The table below lists the Debye temperature and linear thermal expansion coefficient at 300 K of 20 crystals that contain scandium, calculated with PET-OMAD-S in UPET.

| crystal | elastic Debye temperature (K) | linear thermal expansion at 300 K (×10⁻⁶/K) |
|---|---|---|
| MgSc3B8 (P6/mmm) | 1062 | 7 |
| ScHfB4 (Pmmm) | 786 | 5 |
| YScAlN3 (P3m1) | 716 | 9 |
| ScH2 (fluorite) | 711 | 7 |
| ScAlN2 (C2/m) | 702 | 6 |
| YScSi2O7 (C2) | 583 | 1 |
| ScInO3 (P6_3/mmc) | 483 | 6 |
| Sc6InSnB2 (Fm-3m) | 446 | 9 |
| ScTi3Ru4 (Im-3m) | 444 | 8 |
| Sc2AsP (P4/mmm) | 443 | 10 |
| ScAl3Ir4 (Im-3m) | 404 | 8 |
| ScAlCu2 (Heusler) | 384 | 16 |
| LaScO3 (P-6m2) | 381 | 12 |
| Sc4CuRu3 (Im-3m) | 362 | 10 |
| LiScPd2 (P4/mmm) | 328 | 14 |
| BaScGeH (P-6m2) | 286 | 18 |
| Sc2BiSb (P4/mmm) | 259 | 13 |
| YSc3Ag4 (Im-3m) | 258 | 16 |
| ScGaPd2 (Heusler) | 238 | 16 |
| ScAu4 (I4/m) | 220 | 16 |

The Debye temperature and the linear thermal expansion coefficient at 300 K broadly move in opposite directions. Crystals with a higher Debye temperature mostly have a smaller linear thermal expansion coefficient at 300 K. Compare MgSc3B8 with YScSi2O7. The Debye temperature is 1062 K for MgSc3B8 and 583 K for YScSi2O7, so it is higher for MgSc3B8, yet the linear thermal expansion coefficient at 300 K of MgSc3B8, 7 ×10⁻⁶/K, is larger than the 1 ×10⁻⁶/K of YScSi2O7.